We calculated the Debye temperature and elastic constant C11 of 13 crystals of three elements with PET-OMat-S as implemented in UPET 0.3.1, and the table that follows reports the values obtained.

| crystal | structure | elastic Debye temperature (K) | C11 (GPa) |
|---|---|---|---|
| AlB2Sb3 | I-4m2 | 299 | 130.2 |
| Zn2SnS3 | P-3m1 | 296 | 102.4 |
| Co2Ni9Pt | P4/mmm | 442 | 273.5 |
| Mg3SeS2 | I-4m2 | 308 | 79.4 |
| Sc3InB | Pm-3m | 404 | 149.2 |
| Al2TlP3 | I-4m2 | 346 | 126.0 |
| Co2RuSi6 | I4/mmm | 464 | 218.9 |
| RbTl6Au4 | P-6m2 | 83 | 43.5 |
| Al5Sb3As2 | I-4m2 | 311 | 103.0 |
| FeNi6Pt | Fm-3m | 431 | 262.4 |
| Ga2SiSe | I-42d | 326 | 87.0 |
| AlCuPt | P3m1 | 289 | 192.8 |
| HfNbN2 | P-3m1 | 550 | 510.8 |

Within the table, HfNbN2 has the highest Debye temperature, at 550 K, while RbTl6Au4 has the lowest, at 83 K. A general tendency emerges from the data, in that a higher Debye temperature is usually found in crystals with a higher elastic constant C11. An exception to the trend appears when AlCuPt is compared with Ga2SiSe. The elastic constant C11 of AlCuPt, 192.8 GPa, is higher than that of Ga2SiSe, 87.0 GPa, and still its Debye temperature is lower, 289 K against 326 K.